Below are the defect formation energy, gap between filled and empty levels and maximum shift of a host atom of 11 point defects in crystals that contain molybdenum. They come from LDA calculations in SIESTA.

| crystal | crystal structure | defect | defect formation energy (eV) | gap between filled and empty levels (eV) | max. shift of a host atom (Å) |
|---|---|---|---|---|---|
| WMo3Te8 | Pmm2 | Mo interstitial, cell of 25 atoms | 3.003 | 0.000 | 1.89 |
| Mo4TeSeS6 | Cm | Se-on-S antisite (site 4 of 6), cell of 24 atoms | 0.760 | 0.437 | 0.03 |
| WMoO4 | P-6m2 | Mo vacancy, cell of 23 atoms | 7.006 | 0.000 | 0.13 |
| MoSeS | P-6m2 | Se vacancy, cell of 23 atoms | 2.988 | 0.267 | 0.07 |
| WMoSe2S2 | P-6m2 | Se interstitial, cell of 25 atoms | 4.166 | 0.000 | 0.97 |
| MoSe2 | P6_3/mmc | Mo vacancy, cell of 23 atoms | 5.139 | 0.000 | 0.07 |
| WMoSe4 | P-6m2 | Mo-on-W antisite, cell of 24 atoms | -0.493 | 0.749 | 0.01 |
| Mo2TeSeS2 | P3m1 | Se vacancy, cell of 23 atoms | 3.151 | 0.000 | 0.10 |
| MoTeSe | P-6m2 | Te-on-Mo antisite (next to 6 Se), cell of 24 atoms | 4.557 | 0.035 | 0.18 |
| Mo2SeS3 | P3m1 | Se vacancy, cell of 23 atoms | 2.720 | 0.118 | 0.06 |
| MoTe2 | P6_3/mmc | Te vacancy, cell of 23 atoms | 2.756 | 0.074 | 0.12 |

The largest maximum shift of a host atom in the table belongs to the Mo interstitial in WMo3Te8 (1.89 Å). The smallest maximum shift of a host atom belongs to the Mo-on-W antisite in WMoSe4 (0.01 Å). In most cases, a larger gap between filled and empty levels goes with a smaller maximum shift of a host atom. An exception is the Te-on-Mo antisite in MoTeSe. Its gap between filled and empty levels of 0.035 eV is larger than the 0.000 eV of the Mo vacancy in MoSe2. Its maximum shift of a host atom of 0.18 Å is larger than the 0.07 Å of the Mo vacancy in MoSe2. The mean maximum shift of a host atom is 0.75 Å among the 4 crystals that contain tungsten and 0.09 Å among the remaining ones. Only neutral defects are considered. The pure elements serve as the reservoirs for exchanged atoms.